# Calculated band gap, ionisation energy and electron affinity of films that contain sulfur

For each of 7 films that contain sulfur, the table gives band gap, ionisation energy and electron affinity. The values come from calculations with PBE, carried out in SIESTA 5.4.2. All structures had been relaxed with PBEsol before these calculations.

```
crystal            crystal structure    film  band gap (eV)  ionisation energy (eV)  electron affinity (eV)
Zn3Hg2SeS4(11-20)                R3m   5.9 Å            2.2                    5.97                   3.755
Zn2TeS(11-20)                    R3m   4.0 Å            3.1                    5.75                   2.602
Ga2S3(010)                        Cc  12.8 Å            1.8                    5.68                   3.847
NaLaS2(110)                 I4_1/amd   4.1 Å            3.0                    4.72                   1.723
Ge4Te2SeS(010)                    Cm   8.0 Å            0.7                    4.63                   3.970
Al6SeC3S2(10-10)                P31m  15.5 Å            1.5                    4.51                   3.021
Pb6SeS5(010)                    C2/m  12.6 Å            1.0                    4.31                   3.304
```

Where the band gap is larger, the ionisation energy is mostly higher as well. Against the trend, Zn2TeS(11-20), although its band gap (3.1 eV) is larger than that of Zn3Hg2SeS4(11-20) (2.2 eV), has an ionisation energy of 5.75 eV, which is lower than the 5.97 eV of Zn3Hg2SeS4(11-20).